Elastic constant C44, Poisson's ratio and minimum optical phonon frequency across crystals of space group P3m1

The elastic constant C44, Poisson's ratio and minimum optical phonon frequency of 13 crystals of space group P3m1 were calculated with PET-OMat-S in UPET 0.3.1 and are gathered in the table that follows.

| crystal | C44 (GPa) | Poisson's ratio | min. optical phonon at Γ (cm⁻¹) |
|---|---|---|---|
| Mg3Hg3SeS5 | 15 | 0.35 | 19.6 |
| In4Au3Sn2 | 15 | 0.34 | 27.5 |
| Ga2BiAs | 12 | 0.31 | 31.8 |
| SiGe2Pb3 | 22 | 0.25 | 33.8 |
| Si5Ge5Sn2 | 38 | 0.22 | 38.9 |
| NiAg2Sn | 20 | 0.42 | 46.9 |
| MnZn2CdO4 | 28 | 0.37 | 50.0 |
| TaWN | 31 | 0.44 | 51.4 |
| InBSbN | 24 | 0.29 | 67.9 |
| TiCrMoN3 | 113 | 0.34 | 71.7 |
| AlCoCu2 | 61 | 0.32 | 96.2 |
| AlGa2PN2 | 61 | 0.26 | 99.3 |
| V4WCN4 | 184 | 0.23 | 101.6 |

There is a broad tendency for the elastic constant C44 to follow the minimum optical phonon frequency, so that a higher minimum optical phonon frequency mostly comes with a higher elastic constant C44. Compare InBSbN with Si5Ge5Sn2. The former has the higher minimum optical phonon frequency, 67.9 cm⁻¹ against 38.9 cm⁻¹, but its elastic constant C44 is lower, 24 GPa against 38 GPa. Averaged over the 5 crystals that contain nitrogen, the elastic constant C44 is 83 GPa, against 26 GPa for the rest.